# Maximum gap near the Fermi level, maximum shift of a host atom, outward shift of the neighbours and defect formation energy for a set of point defects in crystals that contain germanium

For this exercise I calculated the maximum gap near the Fermi level, maximum shift of a host atom, outward shift of the neighbours and defect formation energy of 7 point defects in crystals that contain germanium with PBE, running CP2K, and collected the results in the table below.

```
crystal    crystal structure                                                       defect  max. gap near the Fermi level (eV)  max. shift of a host atom (Å)  mean outward shift of neighbours (Å)  defect formation energy (eV)
Mg2GeO4                P-3m1                   Mg vacancy (site 2 of 2), cell of 27 atoms                                2.68                          0.084                                 0.083                          10.0
Ge3N4                   P31c                    N vacancy (site 4 of 4), cell of 27 atoms                                1.24                          0.079                                -0.079                           2.5
SiGeSn2O8               Immm          O vacancy (next to 1 Si and 2 Sn), cell of 23 atoms                                0.94                          0.192                                -0.063                           3.3
Si5Ge2                  R-3m            Ge-on-Si antisite (site 2 of 5), cell of 42 atoms                                0.67                          0.048                                 0.045                           0.0
GeSnO4                Pmn2_1                          Sn-on-Ge antisite, cell of 24 atoms                                0.58                          0.134                                 0.107                           0.2
GeBiSbTe4                  –  Te vacancy (next to 3 Bi and 3 Ge), sheet, cell of 27 atoms                                0.40                          0.168                                -0.057                           1.5
Si3Ge5                  P3m1            Ge-on-Si antisite (site 2 of 3), cell of 32 atoms                                0.32                          0.050                                 0.039                          -0.1
```

Defect formation energy does not follow outward shift of the neighbours here in any way I can make out. Of all entries, the Sn-on-Ge antisite in GeSnO4 has the largest outward shift of the neighbours, at 0.107 Å, and the N vacancy in Ge3N4 the smallest, at -0.079 Å. All defects here are neutral. Their energies refer to atoms exchanged with the pure elements.